The table below lists the transverse speed of sound and volume per atom of 14 crystals of three elements, calculated with PET-OMat-S in UPET 0.3.1. The mean atomic mass is included for comparison. It follows from the formula and was not calculated.

| crystal | structure | mean atomic mass (u) | transverse speed of sound (km/s) | volume per atom (Å³) |
|---|---|---|---|---|
| BaNbO3 | cubic perovskite | 55.65 | 3.61 | 14.3 |
| Hf2SiN4 | Imma | 63.01 | 3.18 | 11.7 |
| Cu2PbS2 | I4/mmm | 79.68 | 1.18 | 18.1 |
| MgSiAs2 | Pna2_1 | 50.56 | 2.81 | 24.2 |
| Co3PdSi4 | R3 | 49.44 | 3.43 | 11.7 |
| NbVC2 | P-6 | 41.97 | 3.89 | 11.1 |
| Ca2ZnPt | Amm2 | 85.15 | 1.90 | 24.8 |
| Co2NiRu | Cm | 69.41 | 3.22 | 11.6 |
| SiGePb | C2/m | 102.64 | 1.87 | 27.9 |
| VWN2 | C2/c | 65.70 | 4.52 | 9.5 |
| SrLi2Si2 | I4/mmm | 31.53 | 3.49 | 21.4 |
| CrFePt2 | P4/mmm | 124.50 | 2.99 | 13.3 |
| CoNi2Cu | C2/m | 59.97 | 3.01 | 11.0 |
| Ta2Ni3Ru3 | Pmmm | 105.15 | 2.96 | 13.6 |

The volume per atom and the transverse speed of sound tend to move in opposite directions: a larger volume per atom usually comes with a lower transverse speed of sound. BaNbO3 goes against this trend. Its volume per atom is larger than that of CoNi2Cu, 14.3 Å³ against 11.0 Å³. Yet its transverse speed of sound is higher, 3.61 km/s against 3.01 km/s.